Results on band gap and maximum atomic spin moment for crystals of space group C2/m

Calculations with GPAW at the PBE level have now been completed for 6 crystals of space group C2/m, and the table gives their band gap and maximum atomic spin moment. Before these calculations, all structures were relaxed with PBEsol. Only the mean atomic mass does not come from the calculations, since it follows directly from the formula.

| crystal | mean atomic mass (u) | band gap (eV) | max. spin moment of an atom (μB) |
|---|---|---|---|
| MnSbSe2I | 92.31 | 0.35 | 4.16 |
| Mn3Zn2O8 | 32.58 | 0.75 | 2.75 |
| LiCrS2 | 30.76 | 0.94 | 2.53 |
| CaHfMn4Si4 | 55.07 | 0.00 | 1.83 |
| Co6Pd | 65.72 | 0.00 | 1.76 |
| CoNi2Sn2S2 | 68.27 | 0.00 | 0.64 |

With some exceptions, the crystals whose band gap is larger also show a larger maximum atomic spin moment. For LiCrS2 and MnSbSe2I, things go the other way: LiCrS2 leads in band gap with 0.94 eV against 0.35 eV, but its maximum atomic spin moment is smaller, at 2.53 μB compared with 4.16 μB.